Below, 8 films with (010) faces that contain oxygen are compared by their ionisation energy, surface energy and band gap. Every entry is a calculated result, obtained with r2SCAN in the unnamed code.

| crystal | crystal structure | film | ionisation energy (eV) | surface energy (J/m²) | band gap (eV) |
|---|---|---|---|---|---|
| PbO2(010) | Pbcn | 5.9 Å | 7.7 | 1.050 | 0.8 |
| SrW2O6(010) | C2/m | 17.6 Å | 6.2 | 1.012 | 1.7 |
| YNbO4(010) | C2/c | 5.5 Å | 7.4 | 1.286 | 4.6 |
| ZrGeO4(010) | Cmmm | 13.5 Å | 7.7 | 1.187 | 1.8 |
| SiO2(010) | Pna2_1 | 7.1 Å | 8.2 | 2.158 | 4.3 |
| Li2PdO2(010) | Immm | 7.6 Å | 4.2 | 0.740 | 1.3 |
| Mg2ZnHgO4(010) | Amm2 | 12.0 Å | 5.7 | 0.806 | 0.8 |
| KClO3(010) | P2_1/m | 8.4 Å | 6.9 | 0.239 | 5.6 |

The surface energy ranges from 0.239 J/m² for KClO3(010) to 2.158 J/m² for SiO2(010). Where the ionisation energy is higher, the surface energy is mostly higher too. KClO3(010) and Mg2ZnHgO4(010) run against this tendency. KClO3(010) has the higher ionisation energy (6.9 eV against 5.7 eV), yet its surface energy is lower (0.239 J/m² against 0.806 J/m²).